### Mean nearest-neighbour distance, density and formation energy of crystals that contain boron

For 7 crystals that contain boron I ran PBE calculations in VASP to get the mean nearest-neighbour distance, density and formation energy. The values are in the table. The mean atomic mass is not a result of the calculations. It follows from the formula.

| crystal | structure | mean atomic mass (u) | mean nearest-neighbour distance (Å) | density (g/cm³) | formation energy (eV/atom) |
|---|---|---|---|---|---|
| B4Sb3N | Pmm2 | 52.82 | 1.9373 | 5.82 | 0.5376 |
| Cu2BC2 | I4/mmm | 32.38 | 1.7068 | 5.45 | 0.9066 |
| Al3Ga2BAs6 | P3m1 | 56.73 | 2.3833 | 4.27 | -0.2342 |
| Al2GaBN4 | Fmm2 | 23.82 | 1.7526 | 4.10 | -0.9176 |
| BaLiB3S6 | Cc | 33.55 | 1.9897 | 2.40 | -0.9369 |
| B3Sb2N | P3m1 | 48.33 | 1.9568 | 5.48 | 0.7734 |
| Al3Ga2BN6 | P3m1 | 26.27 | 1.8290 | 4.25 | -0.8734 |

As a rough rule, a higher density comes with a higher formation energy in these crystals. I note B4Sb3N as an exception. Against Cu2BC2, it has the higher density (5.82 g/cm³ against 5.45 g/cm³), while its formation energy is lower (0.5376 eV/atom against 0.9066 eV/atom). Taking only the 3 crystals that contain gallium, I get a mean formation energy of -0.6751 eV/atom. The others give 0.3202 eV/atom.

Keep in mind that PBE volumes are usually somewhat larger than measured, so the densities are somewhat too low. These calculations don't tell me whether all of these crystals can actually be made. Some exist only on paper.